### Heat capacity at 300 K and shear modulus in crystals that contain strontium

Listed here are 15 crystals that contain strontium with their heat capacity at 300 K and shear modulus, as calculated with PET-OMAD-S in UPET.

```json
[
  {"crystal": "SrMg (CsCl type)", "isobaric heat capacity at 300 K (J/(K·mol of atoms))": 25.1, "shear modulus (GPa)": 12},
  {"crystal": "BaSr3Cl8 (Pm-3m)", "isobaric heat capacity at 300 K (J/(K·mol of atoms))": 25.0, "shear modulus (GPa)": 13},
  {"crystal": "Ba3SrBr2N2 (Pm)", "isobaric heat capacity at 300 K (J/(K·mol of atoms))": 24.5, "shear modulus (GPa)": 20},
  {"crystal": "SrHBr (P4/nmm)", "isobaric heat capacity at 300 K (J/(K·mol of atoms))": 19.4, "shear modulus (GPa)": 22},
  {"crystal": "Ba3SrS4 (Pm-3m)", "isobaric heat capacity at 300 K (J/(K·mol of atoms))": 24.5, "shear modulus (GPa)": 26},
  {"crystal": "SrW2PbO8 (I-4)", "isobaric heat capacity at 300 K (J/(K·mol of atoms))": 19.8, "shear modulus (GPa)": 26},
  {"crystal": "SrGaSnH (P3m1)", "isobaric heat capacity at 300 K (J/(K·mol of atoms))": 20.5, "shear modulus (GPa)": 28},
  {"crystal": "BaSr3S4 (Pm-3m)", "isobaric heat capacity at 300 K (J/(K·mol of atoms))": 24.3, "shear modulus (GPa)": 30},
  {"crystal": "Sr3CaS4 (Pm-3m)", "isobaric heat capacity at 300 K (J/(K·mol of atoms))": 24.1, "shear modulus (GPa)": 34},
  {"crystal": "SrZn2As2 (P-3m1)", "isobaric heat capacity at 300 K (J/(K·mol of atoms))": 24.5, "shear modulus (GPa)": 35},
  {"crystal": "SrAl2 (cubic Laves)", "isobaric heat capacity at 300 K (J/(K·mol of atoms))": 24.3, "shear modulus (GPa)": 36},
  {"crystal": "Sr3CaF8 (Pm-3m)", "isobaric heat capacity at 300 K (J/(K·mol of atoms))": 23.3, "shear modulus (GPa)": 37},
  {"crystal": "Sr2CaBiN (P4/mmm)", "isobaric heat capacity at 300 K (J/(K·mol of atoms))": 24.2, "shear modulus (GPa)": 40},
  {"crystal": "SrRh2 (cubic Laves)", "isobaric heat capacity at 300 K (J/(K·mol of atoms))": 24.7, "shear modulus (GPa)": 44},
  {"crystal": "SrFe2P2 (I4/mmm)", "isobaric heat capacity at 300 K (J/(K·mol of atoms))": 21.9, "shear modulus (GPa)": 58}
]
```

The shear modulus does not follow the heat capacity at 300 K in any clear way here.